This table lists 9 point defects in crystals that contain tungsten. For each one it gives the outward shift of the neighbours and defect formation energy. All values were calculated with PBEsol in VASP.

| crystal | crystal structure | defect | mean outward shift of neighbours (Å) | defect formation energy (eV) |
|---|---|---|---|---|
| WMoSi4 | P2 | Mo vacancy (site 1 of 3), cell of 35 atoms | -0.076 | 3.0 |
| ZrAl6W | C2/m | Zr-on-Al antisite (next to 8 Al, 3 W and 1 Zr), +1% biaxial strain in the (001) plane, cell of 24 atoms | 0.041 | 1.3 |
| TaWMo2C4 | P3m1 | C vacancy (next to 6 Mo), cell of 31 atoms | 0.021 | 2.1 |
| WSiGe | Cmmm | W vacancy (next to 4 Ge and 6 Si), cell of 35 atoms | -0.052 | 2.4 |
| WMoSi2Ge2 | P4mm | Si vacancy (next to 5 Ge, 4 Mo and 1 W), cell of 23 atoms | -0.033 | 2.4 |
| WSeS | – | S vacancy, sheet, cell of 35 atoms | -0.025 | 3.3 |
| Ti3WO8 | Cmmm | O vacancy (site 3 of 3), cell of 23 atoms | -0.099 | 5.7 |
| HfTiW2O8 | Cmm2 | Hf-on-W antisite (site 2 of 2), cell of 24 atoms | 0.090 | -5.1 |
| TiTaWN3 | P3m1 | N vacancy (next to 3 Ti and 3 W), cell of 23 atoms | 0.018 | 4.0 |

Which crystal has the largest outward shift of the neighbours? That's the Hf-on-W antisite in HfTiW2O8, at 0.090 Å. The smallest belongs to the O vacancy in Ti3WO8, at -0.099 Å. Put the defect formation energy next to the outward shift of the neighbours. Mostly, when one goes up, the other goes down. The trend isn't perfect. Compare the N vacancy in TiTaWN3 with the W vacancy in WSiGe. Defect formation energy: 4.0 eV and 2.4 eV. Outward shift of the neighbours: 0.018 Å and -0.052 Å. So the N vacancy in TiTaWN3 has the higher defect formation energy, but its outward shift of the neighbours is larger. Split the table. The 3 crystals that contain silicon have a mean outward shift of the neighbours of -0.054 Å. The others have 0.008 Å. These are neutral defects. Any atom added or removed comes from or goes to the pure element.